**Crystals that contain aluminium and their computed Fermi velocity and density of states near the Fermi level**

Using Elk 10.4.9 with LDA, the Fermi velocity and density of states near the Fermi level were calculated for 6 crystals that contain aluminium, and the table below presents them side by side. It should be kept in mind that the geometries come from a prior relaxation with PBE. While the other values are calculated, the mean atomic mass simply follows from the chemical formula of each crystal.

| crystal | structure | mean Fermi velocity (×10⁵ m/s) | DOS within 0.2 eV of the Fermi level (states/eV per atom) | mean atomic mass (u) |
|---|---|---|---|---|
| ScAl3 | Cu3Au type | 6.9 | 0.3 | 31.5 |
| Al2Cu | antifluorite | 11.3 | 0.3 | 39.2 |
| Al2Ni | Immm | 7.9 | 0.3 | 37.6 |
| AlRu | CsCl type | 5.4 | 0.8 | 64.0 |
| Al2Au | antifluorite | 10.8 | 0.3 | 83.6 |
| AlCu3 | Fm-3m | 11.7 | 0.3 | 54.4 |

The table suggests that the density of states near the Fermi level runs against the Fermi velocity, so that a higher Fermi velocity generally goes along with a lower density of states near the Fermi level. The two ends of the table in Fermi velocity are AlCu3, with 11.7 ×10⁵ m/s, and AlRu, with 5.4 ×10⁵ m/s, the former having the highest Fermi velocity and the latter the lowest Fermi velocity.